## Results for density and Fermi velocity of crystals of the CsCl type

Calculated values of the density and Fermi velocity are reported here for 14 crystals of the CsCl type. All calculations were carried out in GPAW 26.7.0 at the r2SCAN level.

| crystal | density (g/cm³) | mean Fermi velocity (×10⁵ m/s) |
|---|---|---|
| AgPt | 15.4 | 3.3 |
| NbPt | 14.1 | 4.5 |
| LuHg | 13.1 | 6.8 |
| WSi | 12.5 | 4.6 |
| GaPd | 10.0 | 9.2 |
| AlRu | 8.0 | 5.7 |
| BaHg | 7.7 | 6.6 |
| VCo | 7.5 | 3.1 |
| SnSb | 7.4 | 13.2 |
| TiAg | 7.4 | 3.7 |
| LaTe | 7.2 | 3.9 |
| NiO | 7.1 | 2.1 |
| GaSb | 7.0 | 12.8 |
| ZnAl | 4.9 | 17.3 |

Across these crystals, the Fermi velocity gives no clear indication of the density. The highest density in the table is found for AgPt (15.4 g/cm³), the lowest for ZnAl (4.9 g/cm³).